### Films with (110) faces, with calculated electron affinity, minimum direct gap and ionisation energy

Listed below are 9 films with (110) faces with their electron affinity, minimum direct gap and ionisation energy, as calculated with LDA in VASP 6.6.1. The crystal structures had been relaxed beforehand with PBE.

```
crystal      crystal structure              film  electron affinity (eV)  minimum direct gap (eV)  ionisation energy (eV)
AlN(110)           zinc blende            12.4 Å                     3.3                      2.9                     5.9
GeSn(110)          zinc blende  11.0 Å, H-capped                     4.4                      0.2                     4.6
InSb(110)          zinc blende            14.1 Å                     4.4                      0.3                     4.7
GaAs(110)          zinc blende            22.4 Å                     4.7                      0.4                     5.1
SiGeO4(110)             C222_1            15.2 Å                     4.8                      3.8                     8.6
InAs(110)          zinc blende            17.5 Å                     4.8                      0.2                     5.0
HfSiO4(110)              F-43m            11.7 Å                     5.1                      0.8                     5.8
CdPdO2(110)               Pmna             7.0 Å                     5.3                      0.5                     5.6
SnSiO4(110)             C222_1            15.8 Å                     6.2                      2.6                     8.6
```

AlN(110) and HfSiO4(110) had nearly the same ionisation energy, 5.9 eV and 5.8 eV, but clearly different values of minimum direct gap, 2.9 eV and 0.8 eV. Crystals with a higher ionisation energy tended to have a larger minimum direct gap as well. The tendency did not hold for InAs(110) and InSb(110). With a higher ionisation energy (5.0 eV against 4.7 eV), InAs(110) nevertheless had the smaller minimum direct gap of the two (0.2 eV against 0.3 eV). A mean minimum direct gap of 2.4 eV was found for the 3 crystals that contain silicon, compared with 0.8 eV for the remainder.